Here are 9 crystals of space group P3m1, and for each one we've got the minimum optical phonon frequency and effective electron mass, computed with PBEsol using VASP 6.6.1.

```
crystal     min. optical phonon at Γ (cm⁻¹)  electron mass (mₑ)
CaZnHgS3                              18.66                0.12
BeCd3Se2S2                            26.26                0.12
BeCd2SeS2                             31.21                0.14
InBN2                                175.26                0.18
YGaO3                                101.64                0.27
CdPbTe2                               10.04                0.30
ScInBN3                             -528.22                0.38
ScAlAs2                               45.61                0.71
ScAlP2                                66.80                0.74
```

Sorting by minimum optical phonon frequency doesn't put effective electron mass in any recognisable order here. The convention in the table is simple: imaginary frequencies are shown as negative values. One of those is enough to say the structure isn't stable in this arrangement.